## Results for bromine-doped crystals: change in volume per atom, substitution energy, distance to the site's neighbours and density of states near the Fermi level

This brief records the change in volume per atom, substitution energy, distance to the site's neighbours and density of states near the Fermi level calculated for 13 bromine-doped crystals. All values came from PBE+D3(BJ) calculations run in the unnamed plane-wave code.

```
crystal,crystal structure,defect,change in volume (%),substitution energy (eV),mean distance to neighbours (Å),DOS within 0.4 eV of the Fermi level (states/eV per atom)
Ti4Te3Se3S2,P3m1,"Br-doped, cell of 36 atoms",-0.54,-1.23,2.6411,0.60
NbWTe2Se2,P-6m2,"Br-doped, cell of 24 atoms",0.00,0.93,2.6284,0.59
Hf3WSe8,Pmm2,"Br-doped, cell of 24 atoms",0.60,-0.66,2.7727,0.50
Sn4Te3Se2S3,Pm,"Br-doped, cell of 24 atoms",1.72,-0.57,2.9426,0.28
Pt2Se3S,P3m1,"Br-doped, cell of 24 atoms",1.80,0.53,2.6473,0.29
TaMoS4,P-6m2,"Br-doped, cell of 24 atoms",1.48,-0.10,2.6559,0.24
Hf2Te2SeS,Cm,"Br-doped, cell of 24 atoms",0.66,0.47,2.7760,0.24
PtSeS,C2/m,"Br-doped, cell of 36 atoms",1.31,0.78,2.6294,0.24
NbWS4,P-6m2,"Br-doped, cell of 24 atoms",-0.33,1.02,2.6002,0.36
TaMo3Se2S6,Pm,"Br-doped, cell of 24 atoms",1.48,0.07,2.6045,0.15
W3MoTe4S4,Pm,"Br-doped, cell of 24 atoms",2.50,0.98,2.5905,0.32
NbW2MoS8,Pmm2,"Br-doped, cell of 48 atoms",0.25,0.71,2.5845,0.19
NbWSeS3,P3m1,"Br-doped, cell of 24 atoms",-0.08,0.74,2.5960,0.31
```

Where the substitution energy was higher, the distance to the site's neighbours was usually smaller. Br-doped Hf2Te2SeS (substitution energy 0.47 eV, distance to the site's neighbours 2.7760 Å) and Br-doped Ti4Te3Se3S2 (substitution energy −1.23 eV, distance to the site's neighbours 2.6411 Å) did not fit: the crystal with the higher substitution energy had the larger distance to the site's neighbours. The substitution energy was highest for Br-doped NbWS4, with 1.02 eV, and lowest for Br-doped Ti4Te3Se3S2, with −1.23 eV. The defects were neutral, and their energies refer to atoms exchanged with the pure elements.